### Computed mean nearest-neighbour distance and density of crystals of space group Pm that contain germanium

Calculations with LDA in VASP supplied the mean nearest-neighbour distance and density shown here for 12 crystals of space group Pm that contain germanium. Mean atomic mass is not a calculated result but follows from the chemical formula.

```
crystal        mean nearest-neighbour distance (Å)  density (g/cm³)  mean atomic mass (u)
Pt4Si3Ge                                     2.421            12.92                   117
Pd3PtGe4                                     2.471            10.65                   101
Ni2PdPtGe4                                   2.398            10.21                    89
Pd4Si3Ge                                     2.425             8.27                    73
CoPd3Si2Ge2                                  2.375             8.55                    72
ZrHfTi2Si2Ge2                                2.551             7.34                    71
NbNi4Ge3                                     2.354             8.90                    68
Ni3PtSi3Ge                                   2.305             8.60                    66
HfGe3Sn4N8                                   1.949             7.23                    61
Hf2GeSnO8                                    1.945             8.67                    56
Ni4Si3Ge                                     2.261             6.83                    49
HfSi4GeN8                                    1.755             4.88                    34
```

Pt4Si3Ge has the highest density in the table, at 12.92 g/cm³, and HfSi4GeN8 the lowest, at 4.88 g/cm³. Mean atomic mass and density tend to rise together here: where the mean atomic mass is higher, the density is usually higher too. Consider ZrHfTi2Si2Ge2 and Hf2GeSnO8. Although the mean atomic mass of ZrHfTi2Si2Ge2 is higher (71 u against 56 u), its density is lower: 7.34 g/cm³ against 8.67 g/cm³. Volume per atom explains why ZrHfTi2Si2Ge2 is less dense than Hf2GeSnO8 although its atoms are heavier: 16.026 Å³ against 10.794 Å³. Density is mean atomic mass divided by this volume. Mean density: 10.60 g/cm³ for the 4 crystals that contain platinum, 7.58 g/cm³ for the others.